Films with (110) faces: calculated ionisation energy, electron affinity and band gap

The values below are ionisation energy, electron affinity and band gap of 15 films with (110) faces, computed with PBE0@PBE as implemented in GPAW 26.7.0. These calculations start from structures relaxed with another method, PBE.

```
crystal        crystal structure                     film  ionisation energy (eV)  electron affinity (eV)  band gap (eV)
GaN(110)             zinc blende                    8.0 Å                    6.98                     3.7          3.262
Mg2SO(110)                P4/mmm                   14.6 Å                    7.24                     2.0          5.193
SiSe2(110)                 I-42d                   10.0 Å                    7.24                     3.6          3.668
Pb2SeS(110)               P4/mmm                    6.1 Å                    5.18                     2.5          2.671
InAlN2(110)                I-42d                    5.0 Å                    6.26                     3.9          2.405
Cs2GeF6(110)               Fm-3m                    9.7 Å                   10.31                     1.4          8.863
AlN(110)             zinc blende                   10.9 Å                    6.91                     2.4          4.505
GaP(110)             zinc blende                    7.8 Å                    6.16                     3.5          2.624
SiC(110)             zinc blende          6.2 Å, H-capped                    6.14                     2.0          4.088
ZrSiO4(110)             I4_1/amd                    9.4 Å                    9.48                     2.4          7.036
ZnO(110)             zinc blende                    4.9 Å                    7.81                     3.9          3.899
Rb2K3Cl5(110)                  –  11 Å, Rb at the surface                    6.97                     0.7          6.227
SrS(110)               rock salt                    6.4 Å                    4.83                     1.8          3.021
AlAs(110)            zinc blende                   10.1 Å                    6.10                     4.0          2.054
KI(110)                CsCl type                   12.3 Å                    6.12                     1.4          4.686
```

- Of all entries, Cs2GeF6(110) has the largest band gap, 8.863 eV, and AlAs(110) the smallest, 2.054 eV.
- In this table, the electron affinity tends to fall as the band gap rises.
- Against this tendency, ZnO(110) combines a larger band gap than Pb2SeS(110) (3.899 eV against 2.671 eV) with an electron affinity that is larger (3.9 eV against 2.5 eV).